**Calculated band gap, volume per atom and density for crystals that contain mercury**

Here are 10 crystals that contain mercury. For each one we give the band gap, volume per atom and density, calculated with PBEsol+D3(BJ) in SIESTA 5.4.2.

\begin{tabular}{lrrr}
\hline
crystal & band gap (eV) & volume per atom (Å³) & density (g/cm³) \\
\hline
MgHgS2 (P-4m2) & 1.4 & 23.691 & 5.064 \\
Cu2HgSnSe4 (I-4) & 0.0 & 24.227 & 6.531 \\
Mg2Hg2SeS3 (Fmm2) & 1.2 & 24.528 & 5.289 \\
Hg5SeS4 (I-4m2) & 0.0 & 25.531 & 7.871 \\
MgHg3Se2S2 (R3m) & 0.0 & 25.973 & 6.778 \\
Mg2Hg2Se3S (Fmm2) & 0.9 & 26.335 & 5.665 \\
HgCdSe2 (P-4m2) & 0.0 & 27.386 & 7.139 \\
Cd4HgSe5 (I-4m2) & 0.3 & 28.091 & 6.178 \\
Mg3BeHg3Te7 (R3m) & 0.6 & 31.580 & 5.923 \\
HgTe (zinc blende) & 0.0 & 34.329 & 7.938 \\
\hline
\end{tabular}

Crystals with a higher density tend to have a smaller band gap. Among the crystals that contain magnesium, 5 in all, the mean band gap is 0.8 eV. Among the others it is 0.1 eV.